**Results for crystals of space group P6_222: bulk modulus and Debye temperature**

The following values of bulk modulus and Debye temperature were obtained from PBEsol calculations in GPAW for 6 crystals of space group P6_222.

```
crystal  bulk modulus (GPa)  elastic Debye temperature (K)
MoSi2                 220.4                         694.65
NbSi2                 188.3                         685.91
WSi2                  235.2                         552.60
TaSi2                 197.8                         549.86
WPb2                  111.6                         193.68
CdTe                   47.8                         176.21
```

On the whole, a higher bulk modulus goes together with a higher Debye temperature in this table. One exception concerns WSi2 and MoSi2. The bulk modulus is higher for WSi2 (235.2 GPa) than for MoSi2 (220.4 GPa), while the Debye temperature of WSi2, at 552.60 K, is lower than that of MoSi2, at 694.65 K. The Debye temperature ranges from 176.21 K for CdTe to 694.65 K for MoSi2.